## Computed maximum atomic spin moment and Fermi velocity for crystals with the Heusler structure

The table below lists the maximum atomic spin moment and Fermi velocity of 11 crystals with the Heusler structure, all calculated with PBEsol in SIESTA.

| crystal | max. spin moment of an atom (μB) | mean Fermi velocity (×10⁵ m/s) |
|---|---|---|
| CrCo2Ge | 2.033 | 1.96 |
| MnGaPd2 | 3.926 | 6.56 |
| FeRu2Si | 2.877 | 3.31 |
| MnGaRh2 | 3.349 | 2.22 |
| TaMn2Al | 1.161 | 2.32 |
| FeCo2Si | 2.784 | 2.65 |
| ZrCo2Sn | 1.011 | 3.17 |
| AlFe2Mo | 0.457 | 1.88 |
| FeCo2Ge | 2.848 | 2.61 |
| VNi2Sn | 0.769 | 1.95 |
| CrAlFe2 | 0.966 | 1.26 |

Where the Fermi velocity is higher, the maximum atomic spin moment tends to be larger too. Compare ZrCo2Sn with MnGaRh2. The Fermi velocity is higher for ZrCo2Sn, 3.17 ×10⁵ m/s against 2.22 ×10⁵ m/s, and still the maximum atomic spin moment of ZrCo2Sn is smaller: 1.011 μB against 3.349 μB. The highest Fermi velocity belongs to MnGaPd2 (6.56 ×10⁵ m/s) and the lowest to CrAlFe2 (1.26 ×10⁵ m/s). Split the table in two: 3 crystals contain manganese and average a Fermi velocity of 3.70 ×10⁵ m/s, and the remaining ones average 2.35 ×10⁵ m/s.